## Computed density of states near the Fermi level and maximum zone-centre phonon frequency without LO shift of some crystals that contain tungsten

For 6 crystals that contain tungsten, the following table gives the density of states near the Fermi level and maximum zone-centre phonon frequency without LO shift. All values were calculated with r2SCAN, using VASP.

```
crystal          DOS within 0.2 eV of the Fermi level (states/eV per atom)  max. phonon at Γ, no LO shift (cm⁻¹)
NbAl6W (P4/mmm)                                                       0.39                                 380.2
NbW3 (Fm-3m)                                                          0.39                                 248.3
W2Mo (P-3m1)                                                          0.45                                 232.4
W2Mo (Fmmm)                                                           0.44                                 231.3
RuW2 (P-3m1)                                                          1.15                                 181.4
AuW (CsCl type)                                                       1.19                                  94.6
```

Crystals with a higher maximum zone-centre phonon frequency without LO shift mostly have a lower density of states near the Fermi level. Not every pair fits, however. For W2Mo (P-3m1) and W2Mo (Fmmm) the maximum zone-centre phonon frequency without LO shift is 232.4 cm⁻¹ and 231.3 cm⁻¹, and the density of states near the Fermi level is 0.45 states/eV per atom and 0.44 states/eV per atom, so the higher maximum zone-centre phonon frequency without LO shift here goes with the higher density of states near the Fermi level.